## Computed elastic constant C44, transverse speed of sound, band gap and bulk modulus of crystals that contain sodium

The table lists the elastic constant C44, transverse speed of sound, band gap and bulk modulus of 15 crystals that contain sodium, which we calculate with PBE in the unnamed code.

\begin{tabular}{lrrrr}
\hline
crystal & C44 (GPa) & transverse speed of sound (km/s) & band gap (eV) & bulk modulus (GPa) \\
\hline
Na3SI (Pm-3m) & 8.3 & 2.1 & 2.49 & 19 \\
NaReO4 (I4\_1/a) & 9.0 & 1.3 & 3.80 & 23 \\
Na4MgTe2Cl2 (I4/mmm) & 11.8 & 2.1 & 0.73 & 25 \\
NaCl (rock salt) & 12.4 & 2.6 & 5.00 & 24 \\
NaBiTe2 (R-3m) & 15.2 & 1.6 & 1.04 & 27 \\
Na2CdSi (F-43m) & 16.0 & 2.0 & 0.00 & 33 \\
Na2CdGe (F-43m) & 16.8 & 1.8 & 0.00 & 29 \\
Na2CdPb (F-43m) & 17.5 & 1.3 & 0.00 & 23 \\
NaSc2CuTe4 (P4/mmm) & 18.7 & 2.2 & 0.00 & 52 \\
Cs2NaMoF6 (Fm-3m) & 19.0 & 1.9 & 2.13 & 34 \\
NaTaO3 (R-3) & 23.5 & 2.5 & 4.69 & 79 \\
Na3BiO4 (I-42m) & 24.2 & 1.9 & 1.55 & 40 \\
NaNbO3 (R3c) & 31.6 & 3.1 & 2.88 & 101 \\
BaNaTiBiO6 (F-43m) & 51.9 & 3.3 & 0.59 & 134 \\
Na2TaNbO6 (P4/m) & 83.7 & 4.4 & 1.96 & 135 \\
\hline
\end{tabular}

The 6 crystals that contain oxygen have a mean transverse speed of sound of 2.8 km/s, and the others have one of 2.0 km/s. In most cases a higher transverse speed of sound comes with a higher bulk modulus. A case that does not fit is the comparison of NaCl (transverse speed of sound 2.6 km/s, bulk modulus 24 GPa) with Na3BiO4 (transverse speed of sound 1.9 km/s, bulk modulus 40 GPa), where the higher transverse speed of sound is accompanied by a lower bulk modulus.